Calculated with rSCAN in VASP, the effective electron mass and band gap of 9 crystals that contain yttrium are collected in the table below. The crystal structures were relaxed beforehand with PBE.

| crystal | electron mass (mₑ) | band gap (eV) |
|---|---|---|
| YScInN3 (Cmmm) | 0.141 | 0.850 |
| YGaN2 (P3m1) | 0.149 | 1.176 |
| Y3Al2InN6 (P3m1) | 0.215 | 1.533 |
| YSc2In2N5 (R3m) | 0.416 | 1.151 |
| LaYGa2O6 (P4/mmm) | 0.577 | 3.485 |
| YAl3O6 (Pm) | 0.749 | 4.023 |
| YTaN2F2 (P-4m2) | 0.758 | 2.221 |
| Y2Se2S (P-6m2) | 0.822 | 1.187 |
| YScO3 (P3m1) | 0.977 | 4.027 |

At 0.977 mₑ, the effective electron mass of YScO3 is the largest in the set, and at 0.141 mₑ, that of YScInN3 is the smallest. Where the band gap is larger, the effective electron mass is usually larger too. LaYGa2O6 and Y2Se2S run against this tendency: LaYGa2O6 has the larger band gap (3.485 eV against 1.187 eV), yet its effective electron mass is smaller, 0.577 mₑ against 0.822 mₑ. YGaN2 and Y2Se2S have nearly the same band gap, 1.176 eV and 1.187 eV, but clearly different effective electron masses: 0.149 mₑ and 0.822 mₑ. These calculations say nothing about whether each crystal can be made, and some of them exist only on paper.